# Computed band gaps of crystals of three elements

Calculated values (PBE+D3, GPAW 26.7.0) of the band gaps are listed for 9 crystals of three elements. The geometries used here come from a relaxation with PBE+D3(BJ). Unlike the other columns, the mean atomic mass is not a result of the calculations but of the formula.

| crystal | structure | mean atomic mass (u) | band gap (eV) |
|---|---|---|---|
| CuAgI2 | P2_1/m | 106.30 | 1.14 |
| In2BiSb | P4mm | 140.09 | 0.00 |
| ZnSnS3 | R3c | 56.05 | 0.45 |
| BiSbTe3 | Pmc2_1 | 142.71 | 0.36 |
| BiSbTe2 | P3m1 | 146.48 | 0.00 |
| In4PbTe7 | P-3m1 | 129.97 | 0.00 |
| BiSb3Te6 | Pm | 133.99 | 0.00 |
| GaInSe2 | Pmn2_1 | 85.62 | 0.48 |
| CuTe2Cl | P2_1/c | 88.55 | 0.37 |

The 4 crystals that contain antimony have a mean band gap of 0.09 eV, the others one of 0.49 eV. In most cases, the crystal with the higher mean atomic mass has the smaller band gap. Counterexample: BiSbTe3 and In4PbTe7. Mean atomic mass: 142.71 u and 129.97 u. Band gap: 0.36 eV and 0.00 eV. So BiSbTe3 has the higher mean atomic mass and yet the larger band gap. CuAgI2 and ZnSnS3 also depart from the tendency: the mean atomic mass of CuAgI2, 106.30 u, is higher than that of ZnSnS3, 56.05 u, but the band gap of CuAgI2, 1.14 eV, is larger than that of ZnSnS3, 0.45 eV.

Band gaps from PBE+D3 usually come out smaller than the measured ones.